### Distance to the site's neighbours and substitution energy of hafnium-doped crystals

The table lists the distance to the site's neighbours and substitution energy of 11 hafnium-doped crystals, as calculated with HSE06 in the unnamed plane-wave code.

```json
[
  {"crystal": "Ti5Si3", "crystal structure": "P6_3/mcm", "defect": "Hf-doped, cell of 48 atoms", "mean distance to neighbours (Å)": 2.663, "substitution energy (eV)": 0.8},
  {"crystal": "Y4ScAs5", "crystal structure": "I4/m", "defect": "Hf-doped, cell of 40 atoms", "mean distance to neighbours (Å)": 2.784, "substitution energy (eV)": 0.6},
  {"crystal": "VB2", "crystal structure": "P6/mmm", "defect": "Hf-doped, cell of 24 atoms", "mean distance to neighbours (Å)": 2.355, "substitution energy (eV)": 0.2},
  {"crystal": "Ti2Pd", "crystal structure": "I4/mmm", "defect": "Hf-doped, cell of 27 atoms", "mean distance to neighbours (Å)": 2.975, "substitution energy (eV)": 0.1},
  {"crystal": "TiAg", "crystal structure": "P4/nmm", "defect": "Hf-doped, cell of 32 atoms", "mean distance to neighbours (Å)": 2.922, "substitution energy (eV)": 0.1},
  {"crystal": "TiAl3", "crystal structure": "Cu3Au type", "defect": "Hf-doped, cell of 32 atoms", "mean distance to neighbours (Å)": 2.843, "substitution energy (eV)": 0.1},
  {"crystal": "Ti2In5", "crystal structure": "P4/mbm", "defect": "Hf-doped, cell of 28 atoms", "mean distance to neighbours (Å)": 3.050, "substitution energy (eV)": -0.1},
  {"crystal": "TiAlCu2", "crystal structure": "Heusler", "defect": "Hf-doped, cell of 32 atoms", "mean distance to neighbours (Å)": 2.677, "substitution energy (eV)": -0.1},
  {"crystal": "InSb", "crystal structure": "Cmcm", "defect": "Hf-doped, cell of 24 atoms", "mean distance to neighbours (Å)": 3.139, "substitution energy (eV)": -0.1},
  {"crystal": "SrAgBiSe3", "crystal structure": "P2_1/m", "defect": "Hf-doped, cell of 24 atoms", "mean distance to neighbours (Å)": 2.739, "substitution energy (eV)": -2.0},
  {"crystal": "Cu2ZnSnSe4", "crystal structure": "I-42m", "defect": "Hf-doped, cell of 40 atoms", "mean distance to neighbours (Å)": 2.535, "substitution energy (eV)": -2.2}
]
```

Between distance to the site's neighbours and substitution energy, no clear connection can be made out for these crystals. Among the listed crystals, the substitution energy is highest for Hf-doped Ti5Si3, at 0.8 eV, and lowest for Hf-doped Cu2ZnSnSe4, at -2.2 eV. In the defect energies, the defects are neutral and the atoms are exchanged with the pure elements.